**Lithium vacancies compared by maximum shift of a host atom, outward shift of the neighbours and density of states near the Fermi level**

Here we collect calculated values of the maximum shift of a host atom, outward shift of the neighbours and density of states near the Fermi level for 6 lithium vacancies. Every value comes from PBE calculations run in GPAW.

| crystal | crystal structure | defect | max. shift of a host atom (Å) | mean outward shift of neighbours (Å) | DOS within 0.4 eV of the Fermi level (states/eV per atom) |
|---|---|---|---|---|---|
| Li4Fe3MoP4 | Amm2 | Li vacancy (next to 4 Fe and 5 P), cell of 23 atoms | 0.05 | −0.010 | 0.54 |
| LiBe2 | cubic Laves | Li vacancy, cell of 47 atoms | 0.03 | −0.004 | 0.27 |
| Li2Zn | R3m | Li vacancy (site 2 of 2), cell of 26 atoms | 0.08 | −0.030 | 0.39 |
| LiYGa4 | P-6m2 | Li vacancy, cell of 35 atoms | 0.04 | −0.021 | 0.12 |
| SrLi4 | P6_3/mmc | Li vacancy (next to 12 Li), cell of 29 atoms | 0.32 | −0.080 | 0.64 |
| LiAl2Ir | Heusler | Li vacancy, cell of 31 atoms | 0.10 | −0.101 | 0.39 |

Of the crystals listed, the Li vacancy in SrLi4 has the highest density of states near the Fermi level (0.64 states/eV per atom) and the Li vacancy in LiYGa4 the lowest (0.12 states/eV per atom). The maximum shift of a host atom and the density of states near the Fermi level tend to rise together: a larger maximum shift of a host atom mostly goes with a higher density of states near the Fermi level. The trend does not hold for the Li vacancy in LiAl2Ir and the Li vacancy in Li4Fe3MoP4. Although the maximum shift of a host atom of the Li vacancy in LiAl2Ir is larger (0.10 Å against 0.05 Å), its density of states near the Fermi level of 0.39 states/eV per atom is lower than the 0.54 states/eV per atom of the Li vacancy in Li4Fe3MoP4.